We calculated the maximum gap near the Fermi level and maximum shift of a host atom of 7 point defects in crystals that contain scandium with LDA in the unnamed code and list the results below.

| crystal | crystal structure | defect | max. gap near the Fermi level (eV) | max. shift of a host atom (Å) |
|---|---|---|---|---|
| Y2ScAlN4 | R-3m | Al-on-Sc antisite, cell of 32 atoms | 0.24 | 0.04 |
| Sc3AlN4 | Cmmm | N vacancy (next to 1 Al and 5 Sc), cell of 31 atoms | 0.29 | 0.12 |
| Sc3InN4 | Pm-3m | In-on-Sc antisite, cell of 32 atoms | 0.36 | 0.08 |
| Sc2InN3 | P-3m1 | N vacancy (next to 6 Sc), +3% biaxial strain in the (0001) plane, cell of 23 atoms | 0.38 | 0.08 |
| Sc3Al3GaIn4BN12 | P3 | N vacancy (site 1 of 8), cell of 23 atoms | 0.69 | 0.50 |
| ScAlN2 | P3m1 | Sc interstitial, cell of 37 atoms | 1.72 | 0.65 |
| ScZnInO4 | R3m | Sc vacancy, cell of 27 atoms | 1.79 | 0.42 |

Crystals with a larger maximum shift of a host atom tend to have a larger maximum gap near the Fermi level as well. Compared with the N vacancy in Sc2InN3, the N vacancy in Sc3AlN4 has a larger maximum shift of a host atom (0.12 Å against 0.08 Å) but a smaller maximum gap near the Fermi level (0.29 eV against 0.38 eV), contrary to the trend.